### Band gaps in crystals of two elements

The table lists the calculated band gaps of 8 crystals of two elements, obtained with revPBE in SIESTA 5.4.2. All structures are those obtained by prior relaxation with r2SCAN. Mean atomic mass is fixed by the formula and needs no calculation.

\begin{tabular}{lrrr}
\hline
crystal & structure & mean atomic mass (u) & band gap (eV) \\
\hline
Nb3Sn & Pm-3n & 99.36 & 0.0 \\
Ti3Ga & P6\_3/mmc & 53.33 & 0.0 \\
TiSi & Pnma & 37.98 & 0.0 \\
Al2Au & antifluorite & 83.64 & 0.0 \\
Si9C & I-4 & 26.48 & 0.8 \\
AlAs & wurtzite & 50.95 & 1.9 \\
GeO2 & P4\_12\_12 & 34.88 & 3.6 \\
SiO2 & P4\_12\_12 & 20.03 & 6.0 \\
\hline
\end{tabular}

Band gap and mean atomic mass tend to move in opposite directions, a larger band gap mostly going with a lower mean atomic mass. AlAs departs from this: its band gap is larger than that of TiSi (1.9 eV against 0.0 eV), yet its mean atomic mass is higher (50.95 u against 37.98 u).